This report covers 8 films that contain silver. Their work function and density of states near the Fermi level were obtained from PBEsol calculations carried out with VASP.

```
crystal	film	work function (eV)	DOS within 0.2 eV of the Fermi level (states/eV per atom)
Zn3Ag2(10-10)	12 Å, Ag at the surface	4.830	0.34
Cu2Ag(0001)	7 Å, Cu at the surface	4.628	0.35
Sr3Zn3Ag4Au11(100)	11 Å, Ag at the surface	4.164	0.38
Ag3CO3(010)	9 Å, C at the surface	4.461	0.40
Al3Ag(11-20)	10 Å, Ag at the surface	4.179	0.44
Co2CuAgSi4(010)	11 Å, Ag at the surface	3.721	0.45
Hf10Ag2Pd3(100)	8 Å, Ag at the surface	3.572	1.00
CoAg(11-20)	8 Å, Ag at the surface	4.286	1.06
```

If you compare two crystals from the table, the one with the higher density of states near the Fermi level usually has the smaller work function. An example that breaks the trend is CoAg(11-20), which has a higher density of states near the Fermi level than Sr3Zn3Ag4Au11(100) (1.06 states/eV per atom and 0.38 states/eV per atom) but a work function that is larger (4.286 eV and 4.164 eV).